# Overview of the calculated minimum direct gap, surface energy and ionisation energy of films that contain bromine

The table reports minimum direct gap, surface energy and ionisation energy for 9 films that contain bromine. These values were not measured but calculated, with PBE in GPAW 26.7.0.

| crystal | crystal structure | film | minimum direct gap (eV) | surface energy (J/m²) | ionisation energy (eV) |
|---|---|---|---|---|---|
| MoSBr(001) | F-43m | 10.1 Å | 0.7 | 0.24 | 5.0 |
| CdBiS2Br(100) | C2/m | 19.9 Å | 0.8 | 0.31 | 5.0 |
| LiCuHBr(11-20) | R3m | 7.5 Å | 2.6 | 0.09 | 5.1 |
| Cs2BrCl(010) | C2/m | 10.2 Å | 3.9 | 0.17 | 5.3 |
| K2BrCl(11-20) | R-3m | 4.6 Å | 4.2 | 0.20 | 5.9 |
| SrCaBr4(11-20) | R-3m | 5.2 Å | 3.9 | 0.12 | 6.2 |
| RbAuBr3(010) | C2/m | 7.5 Å | 1.2 | 0.09 | 6.5 |
| KBrO3(11-20) | R3m | 12.1 Å | 4.2 | 0.12 | 6.6 |
| CsRbSnBr6(110) | F-43m | 15.7 Å | 1.5 | 0.06 | 6.6 |

Across the table, a higher ionisation energy mostly coincides with a lower surface energy. An exception to this tendency is provided by K2BrCl(11-20) and LiCuHBr(11-20): K2BrCl(11-20) has the higher ionisation energy of the two (5.9 eV against 5.1 eV), yet its surface energy (0.20 J/m²) is higher than that of LiCuHBr(11-20) (0.09 J/m²). The surface energy is highest for CdBiS2Br(100) (0.31 J/m²) and lowest for CsRbSnBr6(110) (0.06 J/m²).